The following table gives calculated maximum atomic spin moment and gap between filled and empty levels for 8 point defects in crystals that contain nitrogen. The calculations used r2SCAN+rVV10 as implemented in the unnamed plane-wave code. The calculations start from structures that had already been relaxed with PBE.

| crystal | crystal structure | defect | max. spin moment of an atom (μB) | gap between filled and empty levels (eV) |
|---|---|---|---|---|
| ZrSi2N4 | Pm | 6.25% O | 0.12 | 0.92 |
| Sc4AlInN6 | C2/m | Cd-doped, cell of 24 atoms | 0.19 | 0.03 |
| YSc2In3N6 | Cm | In vacancy (site 2 of 3), cell of 23 atoms | 0.35 | 0.00 |
| YSc2Al2InN6 | P1 | 5.56% C | 0.40 | 0.90 |
| Si5GeN8 | Pm | C-doped, cell of 42 atoms | 0.41 | 1.26 |
| Sc2GaN3 | P3m1 | Sc vacancy (site 3 of 4), cell of 35 atoms | 0.62 | 0.00 |
| Al3Ga2InN6 | P1 | Mn-doped, cell of 36 atoms | 3.16 | 0.42 |
| ScInN2 | R-3m | Fe-doped, cell of 32 atoms | 3.77 | 0.70 |

Fe-doped ScInN2 shows the largest maximum atomic spin moment in the table (3.77 μB), while ZrSi2N4 with 6.25% O shows the smallest maximum atomic spin moment (0.12 μB). The table shows no clear relation between the maximum atomic spin moment and the gap between filled and empty levels.